This brief collects calculated values of elastic constant C11, elastic constant C13 and Poisson's ratio for 13 crystals that contain hafnium. All calculations were done with SevenNet-l3i5+D3(BJ) in SevenNet.

```
crystal	structure	C11 (GPa)	C13 (GPa)	Poisson's ratio
HfTiS4	P-3m1	138	13	0.21
Zr3HfS8	R-3m	120	16	0.28
HfSn4Se10	P-3m1	88	16	0.28
HfO2	P4_2/nmc	366	61	0.34
Sr2HfTiO6	P4mm	287	85	0.26
HfSiC2	R3m	278	90	0.36
HfZn4SiO8	I-4	132	102	0.38
HfSiC2	P6_3mc	275	106	0.36
HfZn2GeO6	R3	341	134	0.31
Zr4HfO10	I4/mmm	357	134	0.33
HfSiC2	P3m1	241	146	0.39
ZrHfSiGeO8	I-4	378	157	0.33
HfSi5N8	R-3m	550	166	0.25
```

- Of all entries, HfTiS4 shows the lowest elastic constant C13, 13 GPa, while HfSi5N8 shows the highest, 166 GPa.
- On the whole, the elastic constant C13 and the elastic constant C11 rise together: a higher elastic constant C13 mostly goes with a higher elastic constant C11.
- Compare HfSiC2 (P3m1) with HfO2: the elastic constant C13 is 146 GPa for HfSiC2 (P3m1) and 61 GPa for HfO2, so HfSiC2 (P3m1) has the higher elastic constant C13. Its elastic constant C11, however, is lower, 241 GPa against 366 GPa.
- Taking only the 6 crystals that contain silicon, the elastic constant C13 averages 128 GPa. The remaining crystals average 66 GPa.